Here we collect 7 crystals that contain cadmium. For each one the table gives the mean nearest-neighbour distance, band gap and formation energy, calculated with rVV10 using Quantum ESPRESSO 7.5.

```
crystal            mean nearest-neighbour distance (Å)  band gap (eV)  formation energy (eV/atom)
CdCl2 (R-3m)                                      2.68           3.02                     -1.2760
ZnCdCl4 (P2/m)                                    2.54           3.27                     -1.2657
CdSe (wurtzite)                                   2.68           0.28                     -0.5627
Li2CdGe (Heusler)                                 2.80           0.00                     -0.2540
Li2CdSi (Heusler)                                 2.76           0.00                     -0.1192
Hf2Cd (I4/mmm)                                    3.08           0.00                     -0.0764
Ti2Cd (I4/mmm)                                    2.84           0.00                     -0.0590
```

Ti2Cd comes out on top in formation energy, at -0.0590 eV/atom, while CdCl2 sits at the bottom with -1.2760 eV/atom. On the whole, a larger band gap goes with a lower formation energy in this table. Expect some exceptions. Compare ZnCdCl4 with CdCl2: ZnCdCl4 has a larger band gap (3.27 eV versus 3.02 eV), and still its formation energy of -1.2657 eV/atom is higher than the -1.2760 eV/atom of CdCl2.